For 7 films with (10-10) faces, we calculated the band gap, ionisation energy and electron affinity with PBE, using VASP, and the results are collected in the table below. All structures had previously been relaxed with PBEsol, a different method from the one used for the properties.

```
crystal       crystal structure              film  band gap (eV)  ionisation energy (eV)  electron affinity (eV)
BaNaP(10-10)              P-62m            13.6 Å           0.58                    2.37                     1.8
SnC(10-10)               P6_3mc  12.3 Å, H-capped           1.55                    4.47                     2.9
ZnSe(10-10)            wurtzite             3.4 Å           2.31                    5.65                     3.3
Ge(10-10)              P6_3/mmc  10.4 Å, H-capped           0.71                    4.29                     3.6
GaAs(10-10)            wurtzite             6.9 Å           1.08                    4.93                     3.8
Ge3Sn(10-10)              P-3m1  14.4 Å, H-capped           0.16                    4.21                     4.1
CdSe(10-10)            wurtzite             7.5 Å           1.37                    5.64                     4.3
```

The largest band gap in the table belongs to ZnSe(10-10) (2.31 eV), and the smallest belongs to Ge3Sn(10-10) (0.16 eV). The band gap and the ionisation energy largely move together, so a larger band gap mostly comes with a higher ionisation energy. The trend does not hold for BaNaP(10-10) and Ge3Sn(10-10). Although the band gap of BaNaP(10-10), 0.58 eV, is larger than that of Ge3Sn(10-10), 0.16 eV, its ionisation energy is lower, at 2.37 eV against 4.21 eV.